# Crystals that contain oxygen: transverse speed of sound, mean nearest-neighbour distance and elastic constant C12

The table below lists the transverse speed of sound, mean nearest-neighbour distance and elastic constant C12 of 14 crystals that contain oxygen, calculated with MACE-MPA-0 in MACE 0.3.16.

```
crystal,structure,transverse speed of sound (km/s),mean nearest-neighbour distance (Å),C12 (GPa)
CsCa4AsO3,P-6m2,2.3,2.42,50.85
LiAg7O4,R-3m,0.9,2.03,65.16
Mg4GeSnO8,P3m1,3.0,1.93,79.47
CdO,zinc blende,1.7,2.23,83.82
ScInBi2O6,R3,2.2,2.15,88.02
LiScPb2O6,P-31m,2.9,2.10,104.98
LiAgB2O4,I-4,4.0,1.70,107.09
CaNbAsO6,P312,3.3,1.95,110.60
BaTaPO2,P4/mmm,2.9,2.36,113.46
MgZr2ZnO6,R3,3.6,2.05,113.72
MgSc4ZnO8,F-43m,4.3,2.07,114.40
YScBi2O6,R3,2.5,2.21,127.42
MgSiO3,R32,5.6,1.85,151.58
AlInO3,R32,3.9,1.99,156.38
```

On the whole, the transverse speed of sound tends to be higher where the elastic constant C12 is higher. YScBi2O6 and LiAgB2O4 go against this. The elastic constant C12 of YScBi2O6 is higher (127.42 GPa against 107.09 GPa), but its transverse speed of sound is lower than that of LiAgB2O4 (2.5 km/s against 4.0 km/s). AlInO3 has the highest elastic constant C12 in the table, 156.38 GPa, and CsCa4AsO3 the lowest, 50.85 GPa.